**Band gaps across crystals of three elements**

Here are 8 crystals of three elements. Their band gaps were calculated with r2SCAN+D3(BJ)-ATM in the unnamed code. Geometries come from an earlier relaxation with r2SCAN+D3(BJ). Mean atomic mass comes straight from the formula, not from the calculations.

```
crystal   structure  band gap (eV)  mean atomic mass (u)
BiSb5Te9         Cm            0.4                131.08
ZrSeS        P6_3mc            1.0                 67.42
ZnSn3O4        I4mm            1.5                 60.69
Te6H2C7         P-1            0.3                 56.78
TiSeS        P6_3mc            0.0                 52.97
GaCuO2         I4mm            0.0                 41.32
H2Se6C7         P-1            1.0                 37.33
H2C7O6          P-1            2.1                 12.14
```

The band gap averages 1.2 eV over the 3 crystals that contain oxygen and 0.5 eV over the rest. I see no consistent link between the band gap and the mean atomic mass in these data.